This table gives the mean nearest-neighbour distance, formation energy and density of 18 crystals that contain mercury. The values are results of calculations with r2SCAN+D3(BJ)-ATM in the unnamed plane-wave code. Unlike the other columns, the mean atomic mass requires no calculation. The formula determines it.

```
crystal         structure  mean nearest-neighbour distance (Å)  mean atomic mass (u)  formation energy (eV/atom)  density (g/cm³)
Hg4Te3Se            P-43m                                 2.75                 158.0                     −0.1879             7.83
CdHg3Te4            P-4m2                                 2.83                 153.1                     −0.2624             7.27
Hg4Te3S              Pmm2                                 2.70                 152.2                     −0.1839             7.78
Hg4TeSe3             P3m1                                 2.69                 145.9                     −0.2105             7.90
Hg4TeSe3            P-43m                                 2.70                 145.9                     −0.2205             7.92
HgSe             wurtzite                                 2.66                 139.8                     −0.2408             7.95
HgSe            rock salt                                 2.86                 139.8                     −0.1360             9.96
Hg8Te2Se3S3          P3m1                                 2.63                 137.1                     −0.2084             7.78
Hg2SeS              P-4m2                                 2.59                 128.1                     −0.2504             7.75
Hg3SeS2                Cm                                 2.57                 124.1                     −0.2544             7.68
Zn2Hg2Te3S           Pmm2                                 2.57                 118.3                     −0.3889             6.80
Hg2GeSnAs4            I-4                                 2.52                 111.5                     −0.0172             6.96
SrHgPI               Pmm2                                 2.82                 111.5                     −0.9283             5.47
Mg2Cd2HgTe5            C2                                 2.79                 111.2                     −0.6603             5.40
ZnHg2TeS2            Imm2                                 2.46                 109.7                     −0.4150             6.94
Mg2Cd2HgTe2Se3         P1                                 2.63                  96.6                     −0.8000             5.33
Zn3Hg3Se2S4            P1                                 2.40                  90.3                     −0.5887             6.42
Mg2Cd2HgSe5            C2                                 2.59                  86.9                     −0.9255             5.24
```

The formation energy reaches its maximum for Hg2GeSnAs4 and its minimum for SrHgPI. The two values are −0.0172 eV/atom and −0.9283 eV/atom. A trend is visible. Crystals with a higher density mostly show a higher formation energy. HgSe (wurtzite) is an exception. Its density is higher than that of Hg2GeSnAs4 (7.95 g/cm³ against 6.96 g/cm³). Yet its formation energy, −0.2408 eV/atom, is lower than that of Hg2GeSnAs4, −0.0172 eV/atom. Of the crystals listed, 3 contain magnesium. Their mean formation energy is −0.7953 eV/atom. The mean for the remainder is −0.2996 eV/atom. The crystals Hg2GeSnAs4 and ZnHg2TeS2 have almost equal density (6.96 g/cm³ and 6.94 g/cm³). Yet their formation energy is clearly different (−0.0172 eV/atom and −0.4150 eV/atom).